Computed density of states near the Fermi level and maximum atomic spin moment for point defects in crystals that contain iron

This table covers 11 point defects in crystals that contain iron. It shows the density of states near the Fermi level and maximum atomic spin moment of each. The values were computed with WC, using SIESTA 5.4.2. A separate relaxation with PBEsol gave the crystal structures.

| crystal | crystal structure | defect | DOS within 0.4 eV of the Fermi level (states/eV per atom) | max. spin moment of an atom (μB) |
|---|---|---|---|---|
| Fe5Ni3Pt2 | P4/mmm | 20% Ru | 0.944 | 2.7 |
| Mn2FeSe2S | P3m1 | Se vacancy (next to 3 Fe and 3 Mn), cell of 23 atoms | 0.729 | 4.1 |
| FeNi6Pt | Fm-3m | Au-doped, cell of 32 atoms | 1.126 | 2.9 |
| Ba2NbFeO6 | P4/mmm | 25% La | 0.247 | 3.4 |
| AlGaFe3 | R-3m | 25% Cd | 0.757 | 2.1 |
| ScFe2 | P6_3/mmc | 12.5% Mn | 0.912 | 1.4 |
| MnFe2Si | Heusler | Ru-doped, cell of 32 atoms | 0.782 | 2.4 |
| MnFe2Ni5Pt4 | P4mm | 20% Au | 0.879 | 3.4 |
| TiFe2Sn | Heusler | 25% Co | 0.528 | 0.7 |
| KLaTaFeO6 | P4mm | 8.33% N | 0.255 | 2.8 |
| FeCoNiPd | Pmmm | 25% Cu | 0.746 | 3.0 |

Knowing the maximum atomic spin moment does not help to predict the density of states near the Fermi level for these crystals. The 3 crystals that contain platinum have a mean density of states near the Fermi level of 0.983 states/eV per atom. The remaining crystals average 0.620 states/eV per atom.